### Table of density and band gap, crystals that contain caesium

This table holds calculated density and band gap for 11 crystals that contain caesium. The method was PBEsol, and the program was GPAW 26.7.0.

| crystal | density (g/cm³) | band gap (eV) |
|---|---|---|
| Cs4ZnCl6 (Im-3m) | 3.052 | 3.9 |
| CsCdBr3 (P6_3/mmc) | 4.782 | 2.8 |
| Cs2CdHgBr6 (P-3m1) | 5.148 | 1.9 |
| Cs3AgO (P6_3/mmc) | 4.498 | 1.5 |
| Cs2Pb2Br3Cl3 (Fmmm) | 4.509 | 1.4 |
| CsPt2S3 (R-3m) | 6.778 | 1.2 |
| CsNaGeH6 (F-43m) | 2.841 | 0.7 |
| CsGeI2Cl (Pmm2) | 4.372 | 0.7 |
| Cs4NiPdAs4 (C2/m) | 5.183 | 0.5 |
| CsAuBr2Cl (Cm) | 5.477 | 0.3 |
| CsTiCl3 (cubic perovskite) | 3.814 | 0.0 |

Of all entries, CsPt2S3 shows the highest density, 6.778 g/cm³. At the other end is CsNaGeH6, with 2.841 g/cm³. The band gap gives no useful guide to the density for these crystals.

Some of these crystals exist only on paper. Whether all of them can be made is not shown by calculations like these.